Computed ionisation energy and layer spacing for sheets that contain sulfur

The ionisation energy and layer spacing of 9 sheets that contain sulfur are listed in the table below. All values were calculated with rVV10 in VASP.

```
crystal      form  ionisation energy (eV)  layer spacing (Å)
SiS2     2 layers                    6.59             5.8518
HfS2     3 layers                    6.52             5.8612
ZrS3     2 layers                    6.14             9.0033
Hf2SeS3  3 layers                    6.12             5.9720
MoSeS    2 layers                    5.93             6.5800
TiS3     3 layers                    5.54             8.8161
WMoTe3S  2 layers                    5.23             7.1813
SiS      2 layers                    5.03             6.7436
SbS2     4 layers                    4.94             5.2478
```

The highest ionisation energy in the table is found for SiS2 (6.59 eV), and the lowest ionisation energy for SbS2 (4.94 eV). The ionisation energy and the layer spacing do not appear to be related in any systematic way here. A similar ionisation energy does not imply a similar layer spacing, as shown by ZrS3 (6.14 eV, 9.0033 Å) and Hf2SeS3 (6.12 eV, 5.9720 Å).